**Table of distance to the site's neighbours and change in volume per atom: zinc-doped crystals that contain phosphorus**

For 11 zinc-doped crystals that contain phosphorus, the table shows distance to the site's neighbours and change in volume per atom. These are results of PBEsol calculations run in VASP 6.6.1.

| crystal | crystal structure | defect | mean distance to neighbours (Å) | change in volume (%) |
|---|---|---|---|---|
| Li4HgP2 | R-3m | Zn-doped, cell of 28 atoms | 2.5414 | -1.958 |
| In2SbP | P3m1 | Zn-doped, cell of 36 atoms | 2.5277 | -1.646 |
| InPt5P | P4/mmm | Zn-doped, cell of 28 atoms | 2.7925 | -1.230 |
| AlGa2Sb2P | P3m1 | Zn-doped, cell of 24 atoms | 2.5640 | -0.990 |
| Al4Sb2AsP | R3m | Zn-doped, cell of 32 atoms | 2.4596 | -0.637 |
| Al3Ga2InP6 | Pm | Zn-doped, cell of 24 atoms | 2.3634 | -0.310 |
| Al2Ga6As7P | P3m1 | Zn-doped, cell of 48 atoms | 2.4272 | -0.296 |
| AlGa2AsP2 | I-4m2 | Zn-doped, cell of 30 atoms | 2.3838 | -0.249 |
| AlIn3P4 | P-42m | Zn-doped, −2.4% biaxial strain in the (001) plane, cell of 32 atoms | 2.3579 | -0.125 |
| Al3Ga3PN5 | P3m1 | Zn-doped, cell of 36 atoms | 2.0678 | 0.296 |
| Al2BAsP2 | I-4m2 | Zn-doped, cell of 30 atoms | 2.4425 | 2.756 |

The smallest change in volume per atom is that of Zn-doped Li4HgP2, -1.958 %. The largest is that of Zn-doped Al2BAsP2, 2.756 %. As a rule, though with exceptions, a crystal with a larger change in volume per atom here has a smaller distance to the site's neighbours. One exception: Zn-doped Al2BAsP2 has a larger change in volume per atom than Zn-doped Al3Ga2InP6, 2.756 % against -0.310 %, but a larger distance to the site's neighbours, 2.4425 Å against 2.3634 Å.